For 16 crystals that contain oxygen, longitudinal speed of sound, Debye temperature and Poisson's ratio were computed at the SevenNet-l3i5+D3(BJ) level using SevenNet and are summarized in the table.

| crystal | structure | longitudinal speed of sound (km/s) | elastic Debye temperature (K) | Poisson's ratio |
|---|---|---|---|---|
| ZnO | P4_2/mnm | 5.49 | 332.36 | 0.393 |
| Cd4SiSnO8 | P2/m | 5.58 | 381.34 | 0.360 |
| Zn4SiGeO8 | I-4 | 6.04 | 417.88 | 0.357 |
| NaNbO3 | R3c | 6.05 | 435.55 | 0.336 |
| LaY2AlO6 | R3 | 6.41 | 476.75 | 0.312 |
| BaLa2HfO6 | P2_1/c | 4.96 | 342.32 | 0.308 |
| KLiTaNbO6 | R3 | 4.71 | 354.97 | 0.301 |
| La2YScO6 | R3 | 5.87 | 429.11 | 0.297 |
| ZrGeO4 | Cmmm | 7.91 | 629.12 | 0.297 |
| Ba3SrSn4O8 | P1 | 3.58 | 241.75 | 0.289 |
| YAl2InO6 | Imm2 | 7.45 | 628.35 | 0.282 |
| SrHf2PbO6 | Fm-3m | 5.76 | 443.56 | 0.270 |
| LaLuAl2O6 | P4/mmm | 6.95 | 598.81 | 0.264 |
| SrMgO2 | P4/mmm | 6.81 | 542.61 | 0.247 |
| Mg4NiO5 | C2/m | 8.59 | 794.39 | 0.235 |
| Sr3MgO4 | Pm-3m | 6.12 | 476.83 | 0.232 |

In most cases the Debye temperature is higher where the longitudinal speed of sound is higher. ZnO deviates from this trend: its longitudinal speed of sound (5.49 km/s) exceeds that of KLiTaNbO6 (4.71 km/s), yet its Debye temperature (332.36 K) is lower than that of KLiTaNbO6 (354.97 K). Zn4SiGeO8 and SrHf2PbO6 also depart from the trend. Zn4SiGeO8 has the higher longitudinal speed of sound (6.04 km/s against 5.76 km/s), but its Debye temperature is lower than that of SrHf2PbO6 (417.88 K against 443.56 K). For the subset of 3 crystals that contain magnesium, the mean Debye temperature is 604.61 K. For the remaining crystals it is 439.37 K. The Debye temperature ranges from 241.75 K for Ba3SrSn4O8 to 794.39 K for Mg4NiO5.